We start with a table of 8 films that contain hafnium. Its columns show the surface energy and electron affinity, each calculated with Quantum ESPRESSO at the PBEsol level.

| crystal | crystal structure | film | surface energy (J/m²) | electron affinity (eV) |
|---|---|---|---|---|
| ZrHfO4(001) | P2_1 | 15.6 Å | 2.236 | 1.595 |
| Cs2HfS3(010) | P2_1/m | 7.7 Å | 0.185 | 1.835 |
| Li2HfO3(010) | C2/c | 13.4 Å | 2.638 | 2.328 |
| HfO2(100) | I4_1/amd | 7.9 Å | 1.080 | 2.534 |
| HfSiC2(11-20) | P6_3mc | 6.7 Å | 1.732 | 2.829 |
| Sr2HfSnO6(100) | I4/m | 8.5 Å | 1.296 | 3.516 |
| Hf2AgN3(11-20) | R-3m | 4.9 Å | 2.230 | 3.801 |
| Hf2SN2(11-20) | P6_3/mmc | 7.1 Å | 1.657 | 4.345 |

The surface energy ranges from 0.185 J/m² for Cs2HfS3(010) up to 2.638 J/m² for Li2HfO3(010). Sorting the table by electron affinity does not put the surface energy into any recognisable order.